# Crystals of space group I-4m2: volume per atom and density

We consider 11 crystals of space group I-4m2. Their volume per atom and density, given in the table, are results of rev-vdW-DF2 calculations carried out in VASP 6.6.1. The mean atomic mass is given for reference. It is determined by the formula rather than by the calculations. These calculations say nothing about whether all of the crystals can be made. Some are purely hypothetical and exist only on paper.

| crystal | mean atomic mass (u) | volume per atom (Å³) | density (g/cm³) |
|---|---|---|---|
| Hf4CN2 | 107.7 | 13.466 | 13.3 |
| Sc2SnTe4 | 102.7 | 30.805 | 5.5 |
| GeSb2Se4 | 90.3 | 26.238 | 5.7 |
| TaWO4 | 71.5 | 11.353 | 10.5 |
| BaGaCuP2 | 66.5 | 20.467 | 5.4 |
| SiGe5 | 65.2 | 22.766 | 4.8 |
| GeSb2S4 | 63.5 | 23.121 | 4.6 |
| Nb4CN2 | 58.8 | 12.291 | 7.9 |
| SrGaCuP2 | 56.6 | 19.156 | 4.9 |
| HfTiSi2S8 | 44.9 | 19.994 | 3.7 |
| Ti4CN2 | 33.1 | 10.977 | 5.0 |

The density ranges from 3.7 g/cm³ for HfTiSi2S8 to 13.3 g/cm³ for Hf4CN2. In most cases, the crystals whose density is higher are also those whose mean atomic mass is higher. One exception is Nb4CN2. Its density of 7.9 g/cm³ exceeds the 5.4 g/cm³ of BaGaCuP2, while its mean atomic mass, at 58.8 u, is lower than that of BaGaCuP2, at 66.5 u. BaGaCuP2 is the less dense of the two, although its atoms are heavier. The reason is that they take up more room: the volume per atom is 20.467 Å³ for BaGaCuP2 against 12.291 Å³ for Nb4CN2. Since density is the mean atomic mass divided by the volume per atom, this accounts fully for the difference. The tendency also fails for Ti4CN2 compared with GeSb2S4. The density of Ti4CN2 is higher, 5.0 g/cm³ as opposed to 4.6 g/cm³, yet Ti4CN2 has the lower mean atomic mass, 33.1 u as against 63.5 u. The atoms of GeSb2S4 occupy 23.121 Å³ each, compared with 10.977 Å³ for those of Ti4CN2. This difference in volume is what makes GeSb2S4 less dense than Ti4CN2, even though its atoms are heavier on average. If we separate the 3 crystals that contain carbon from the rest, we find a mean density of 8.7 g/cm³ for them and of 5.6 g/cm³ for the others.